For 9 crystals of two elements, volume per atom, formation energy and degree of spin polarisation near the Fermi level were calculated with PBE, using GPAW. The table gives the results.

\begin{tabular}{lrrrr}
\hline
crystal & structure & volume per atom (Å³) & formation energy (eV/atom) & degree of spin polarisation (\%) \\
\hline
MnBi & NiAs type & 23.00 & 0.2127 & 5.8 \\
Ti3Mo & Fm-3m & 16.57 & 0.0075 & 12.0 \\
V3Ga & P6\_3/mmc & 13.98 & -0.0919 & 3.1 \\
NiPt & WC type & 13.65 & -0.0070 & 75.8 \\
CoPt & R-3m & 13.64 & -0.0257 & 65.9 \\
Co2Pd & CdI2 type & 12.63 & 0.0747 & 61.6 \\
MnNi3 & Pmmm & 11.47 & -0.0260 & 23.9 \\
MnFe6 & C2/m & 11.42 & 0.0326 & 48.4 \\
Co7Cu & P4/mmm & 11.10 & 0.0562 & 72.7 \\
\hline
\end{tabular}

The formation energy ranges from −0.0919 eV/atom for V3Ga to 0.2127 eV/atom for MnBi. No clear link between formation energy and degree of spin polarisation near the Fermi level appears here. Similar formation energy does not mean similar degree of spin polarisation near the Fermi level. For CoPt and MnNi3, the formation energy is −0.0257 eV/atom and −0.0260 eV/atom, the degree of spin polarisation near the Fermi level 65.9 % and 23.9 %.